For 10 point defects in crystals that contain nitrogen, the table gives the gap between filled and empty levels and maximum atomic spin moment, as calculated with PBEsol in VASP 6.6.1.

| crystal | crystal structure | defect | gap between filled and empty levels (eV) | max. spin moment of an atom (μB) |
|---|---|---|---|---|
| BN | zinc blende | B vacancy, cell of 53 atoms | 0.00 | 0.162 |
| Mg2GeSnN4 | Pc | N vacancy (site 2 of 4), cell of 31 atoms | 0.00 | 0.181 |
| Sr2CN2Cl2 | C2/m | 25% S | 0.72 | 0.187 |
| Al5GaN6 | P31m | Si-doped, cell of 36 atoms | 0.00 | 0.210 |
| Y2C3N6 | C2/m | Ga-doped, cell of 33 atoms | 0.13 | 0.223 |
| Ti2N2O | Cc | 8.33% C | 0.24 | 0.255 |
| Si2N2O | Cmc2_1 | 16.7% P | 0.79 | 0.340 |
| GaInN2 | P3m1 | Ga vacancy (site 2 of 2), +2.4% biaxial strain in the (0001) plane, cell of 31 atoms | 0.00 | 0.451 |
| Ge2SiN4 | Cc | Ge vacancy (site 2 of 2), cell of 27 atoms | 0.00 | 0.485 |
| Al2BN3 | – | Al vacancy, sheet, cell of 23 atoms | 0.17 | 0.561 |

In this table, maximum atomic spin moment and gap between filled and empty levels show no clear relation.